### Calculated density and mean nearest-neighbour distance of crystals that contain tellurium

The values below are calculated with PBE+D4 in CP2K 2026.2 and cover the density and mean nearest-neighbour distance of 15 crystals that contain tellurium. The calculations do not produce the mean atomic mass, which follows from the chemical formula.

```
crystal             mean atomic mass (u)  density (g/cm³)  mean nearest-neighbour distance (Å)
KAlTeS (Pmm2)                      56.44            2.955                               2.5774
K3SbTe4 (I-43m)                    93.68            4.151                               3.0426
MgCdTe2 (R3m)                      97.98            4.752                               2.8027
MgTe (rock salt)                   75.95            4.811                               2.9707
BaTe (rock salt)                  132.47            5.153                               3.4948
Sb4TeSeS2I4 (Pm)                  105.44            5.606                               2.8134
ZnCdTe2 (P3m1)                    108.25            5.656                               2.7058
CdTe (P6_3/mmc)                   120.00            5.876                               2.8396
Zn5HgTe4Se2 (P3m1)                 99.65            5.993                               2.5745
AlGa2Tl3TeSe5 (Cm)                108.50            6.340                               2.5328
CdHgTeS (Pmm2)                    118.16            6.476                               2.6443
Bi2SbAsTe5Se (Pm)                 133.16            7.132                               2.9655
BiSbTe3 (R3m)                     142.71            7.189                               3.0846
Bi3Te2O (P-3m1)                   149.69            8.828                               2.8701
Bi2TeO2 (I4/mmm)                  115.51            9.357                               2.5786
```

The data show a broad trend in which the mean atomic mass is higher where the density is higher. Zn5HgTe4Se2 departs from this trend: its density is higher than that of BaTe (5.993 g/cm³ against 5.153 g/cm³), yet its mean atomic mass is lower (99.65 u against 132.47 u). Zn5HgTe4Se2 has the lighter atoms, yet BaTe has the lower density. This follows from the volumes per atom, 42.684 Å³ for BaTe and 27.611 Å³ for Zn5HgTe4Se2: dividing mass by volume per atom gives the lower density for BaTe. Averaged over the 4 crystals that contain bismuth, the density is 8.127 g/cm³, compared with 5.252 g/cm³ for the rest. The density ranges from 2.955 g/cm³ for KAlTeS to 9.357 g/cm³ for Bi2TeO2.